# Computed substitution energy and change in volume per atom of point defects in crystals that contain platinum

The table below contains 10 point defects in crystals that contain platinum. For each of them it gives the substitution energy and change in volume per atom, which were calculated with PET-MAD-S 1.6 using UPET 0.3.1.

```
crystal	crystal structure	defect	substitution energy (eV)	change in volume (%)
PtN2	Pa-3	Pb-doped, cell of 48 atoms	2.299	1.95
LaZnPt2	P6_3/mmc	In-doped, cell of 24 atoms	0.458	1.87
Al6Ni2CuPt	P3m1	Cd-doped, cell of 30 atoms	1.537	1.68
NiPtAs4	P2_1/c	Sn-doped, cell of 24 atoms	0.522	1.52
Ti3Pt	Pm-3n	Mg-doped, cell of 32 atoms	0.912	0.24
Al3Pt2	P-3m1	Ga-doped, cell of 45 atoms	0.774	0.10
GaPt6Sn	P4/mmm	In-doped, cell of 32 atoms	-0.248	-0.01
YPt2Ge2	Cmme	Zn-doped, cell of 30 atoms	-0.234	-0.39
In2Pt	antifluorite	Mg-doped, cell of 24 atoms	-0.333	-0.46
ZrPt3Si4	Pm	Nb-doped, −3% biaxial strain in the (001) plane, cell of 32 atoms	-0.033	-0.58
```

The substitution energy and the change in volume per atom tend to go together in this table: a higher substitution energy usually comes with a larger change in volume per atom. Compare Mg-doped Ti3Pt with In-doped LaZnPt2. Although Mg-doped Ti3Pt has the higher substitution energy (0.912 eV, against 0.458 eV for In-doped LaZnPt2), its change in volume per atom of 0.24 % is smaller than the 1.87 % of In-doped LaZnPt2. For all defects, the charge is zero and the energy is based on exchanging atoms with the pure elements.